For 13 crystals that contain arsenic, the effective electron mass and volume per atom were calculated in Quantum ESPRESSO 7.5 with PBEsol, and the table collects the results.

| crystal | structure | electron mass (mₑ) | volume per atom (Å³) |
|---|---|---|---|
| BaSrAsI | R3m | 0.42 | 37.392 |
| Ca6As3BrCl2 | P31m | 0.31 | 29.604 |
| Al3InSb2As2 | Fmm2 | 0.08 | 27.080 |
| AlIn7AsP7 | Pm | 0.05 | 24.989 |
| Al5As3P2 | R3m | 0.32 | 21.878 |
| AlGaAsP | Pmm2 | 0.31 | 21.490 |
| SrAsH | R3m | 0.34 | 21.351 |
| Al3Ga3As2P4 | Pmm2 | 0.33 | 21.083 |
| AlGa2AsP2 | P3m1 | 0.37 | 21.023 |
| Al2Ga2AsP3 | Pm | 0.35 | 20.868 |
| Li3As | P6_3/mmc | 0.28 | 15.713 |
| B3SbAs2 | P3m1 | 0.30 | 14.987 |
| Y2AsPO8 | I-4m2 | 0.66 | 12.555 |

The smallest volume per atom in the table belonged to Y2AsPO8 (12.555 Å³), the largest to BaSrAsI (37.392 Å³). No clear relation between effective electron mass and volume per atom showed up in this table.